Below are the surface energy, minimum direct gap and mean nearest-neighbour distance of 14 films that contain oxygen. All values come from PBEsol calculations run in GPAW.

| crystal | crystal structure | film | surface energy (J/m²) | minimum direct gap (eV) | mean nearest-neighbour distance (Å) |
|---|---|---|---|---|---|
| CO2(0001) | P3_121 | 6.1 Å | -0.8 | 5.312 | 1.316 |
| CaSeO4(001) | I4_1/a | 8.7 Å | 0.4 | 3.556 | 1.784 |
| HfSiO4(100) | P-42_1m | 6.7 Å | 0.9 | 3.457 | 1.711 |
| ZrO2(001) | rutile | 8.1 Å | 2.0 | 3.065 | 1.998 |
| GeO2(100) | rutile | 4.4 Å | 1.1 | 2.757 | 1.833 |
| TiO2(010) | Pbca | 9.2 Å | 1.0 | 2.622 | 1.850 |
| ZrHfO4(001) | P2_1 | 5.2 Å | 2.6 | 2.346 | 1.976 |
| Ba2LaNbO6(010) | C2/m | 9.1 Å | 1.1 | 2.107 | 2.148 |
| TiGeO4(001) | P2_1/c | 9.8 Å | 1.2 | 1.987 | 1.846 |
| La2O3(10-11) | P-3m1 | 8.9 Å | 1.2 | 1.358 | 2.278 |
| ZnO(10-10) | wurtzite | 5.6 Å | 0.9 | 1.277 | 1.873 |
| SnO2(001) | P4_2/mnm | 6.4 Å | 1.9 | 0.894 | 1.983 |
| CdSnO3(001) | Pnma | 8.2 Å | 1.2 | 0.787 | 2.085 |
| ZrGeO4(010) | Cmmm | 10.0 Å | 1.3 | 0.657 | 1.947 |

In general, a larger mean nearest-neighbour distance goes with a higher surface energy in this table. La2O3(10-11) is an exception to this: its mean nearest-neighbour distance is larger than that of ZrHfO4(001) (2.278 Å against 1.976 Å), yet its surface energy is lower (1.2 J/m² against 2.6 J/m²). ZrHfO4(001) shows the highest surface energy in the table (2.6 J/m²). The lowest surface energy belongs to CO2(0001) (-0.8 J/m²).